Calculations with PBE+U in VASP gave the formation energy, net spin moment per atom, band gap on the k-point mesh and volume per atom of 13 crystals of four elements shown in the table. Zero stands for any gap under 0.1 eV.

| crystal | structure | formation energy (eV/atom) | net moment per atom (μB) | gap on the k-point mesh (eV) | volume per atom (Å³) |
|---|---|---|---|---|---|
| EuGdMgP2 | Cmc2_1 | -1.012 | 2.981 | 0.00 | 24.2 |
| EuMnAl2Ga | Pnma | -0.221 | 0.943 | 0.00 | 19.8 |
| Cd2FeGeO5 | P4/nmm | -1.682 | 0.444 | 0.29 | 13.5 |
| Ca3TiMn2O8 | P1 | -2.924 | 0.286 | 0.42 | 12.4 |
| K6TiCrO7 | Pc | -2.248 | 0.133 | 2.32 | 19.6 |
| TiVMn4O8 | P1 | -2.372 | 0.071 | 0.73 | 12.0 |
| Li3TiFe4O8 | P-1 | -2.134 | 0.062 | 1.18 | 9.7 |
| KCoCu2F7 | C2/c | -2.207 | 0.000 | 0.54 | 14.2 |
| VNiAgO4 | Pnma | -1.606 | 0.000 | 2.07 | 12.2 |
| CsMnFeO4 | Cm | -1.695 | 0.000 | 0.77 | 19.9 |
| Li3Cr2FeO6 | C2/m | -2.263 | 0.000 | 2.19 | 9.2 |
| LiTiMnO4 | C2/c | -2.740 | 0.000 | 1.47 | 10.9 |
| KLi3Fe4F12 | Pm | -2.774 | 0.000 | 3.59 | 12.3 |

A larger net spin moment per atom mostly goes with a smaller band gap on the k-point mesh. One exception: net spin moment per atom is 0.133 μB for K6TiCrO7 and 0.000 μB for KCoCu2F7, while band gap on the k-point mesh is 2.32 eV for K6TiCrO7 and 0.54 eV for KCoCu2F7, so the band gap on the k-point mesh of K6TiCrO7 is larger despite its larger net spin moment per atom. For the 9 entries that contain oxygen, the mean net spin moment per atom is 0.111 μB. It is 0.981 μB for all other entries.